### Point defects in crystals that contain cobalt and their outward shift of the neighbours and maximum atomic spin moment

Below you'll find the outward shift of the neighbours and maximum atomic spin moment of 17 point defects in crystals that contain cobalt. Everything was calculated in VASP at the r2SCAN level.

| crystal | crystal structure | defect | mean outward shift of neighbours (Å) | max. spin moment of an atom (μB) |
|---|---|---|---|---|
| Co3Sn2S2 | R-3m | S vacancy, cell of 27 atoms | -0.1 | 1.601 |
| CaCo2As2 | I4/mmm | Co vacancy, cell of 24 atoms | -0.1 | 0.863 |
| HfCo2 | cubic Laves | Co-on-Hf antisite, cell of 24 atoms | -0.1 | 1.764 |
| Al2CoRh | P4/mmm | Co vacancy, cell of 31 atoms | 0.0 | 0.646 |
| TiCo2 | cubic Laves | Co-on-Ti antisite, cell of 24 atoms | 0.0 | 1.790 |
| Al5Co2 | P6_3/mmc | Co-on-Al antisite (next to 8 Al and 4 Co), cell of 28 atoms | 0.0 | 1.655 |
| TaCoW2 | F-43m | Ta vacancy, cell of 31 atoms | 0.0 | 1.602 |
| CoMo15 | Pm-3m | Mo vacancy (site 2 of 4), cell of 31 atoms | 0.0 | 1.834 |
| FeCo | CsCl type | Fe-on-Co antisite, cell of 32 atoms | 0.0 | 3.012 |
| CoNi3 | Cmmm | Ni-on-Co antisite, cell of 32 atoms | 0.0 | 1.949 |
| Co3Si2 | P-6m2 | Si vacancy (8-fold site), cell of 29 atoms | 0.0 | 1.649 |
| CoSb3 | Im-3 | Sb vacancy, cell of 31 atoms | 0.1 | 0.754 |
| CoS2 | Pa-3 | Co-on-S antisite, cell of 24 atoms | 0.1 | 2.335 |
| Ta2CoO6 | P4_2/mnm | Co-on-Ta antisite, cell of 36 atoms | 0.1 | 3.024 |
| Cr2CoO4 | spinel | Co vacancy, cell of 27 atoms | 0.1 | 2.756 |
| Zn2Co3O8 | P6_3mc | Zn-on-Co antisite, cell of 26 atoms | 0.1 | 0.914 |
| ZrCoBi | half-Heusler | Zr-on-Co antisite, cell of 24 atoms | 0.2 | 1.238 |

Sorting by maximum atomic spin moment doesn't put outward shift of the neighbours in any recognisable order here. The range of maximum atomic spin moment runs from 0.646 μB for the Co vacancy in Al2CoRh up to 3.024 μB for the Co-on-Ta antisite in Ta2CoO6.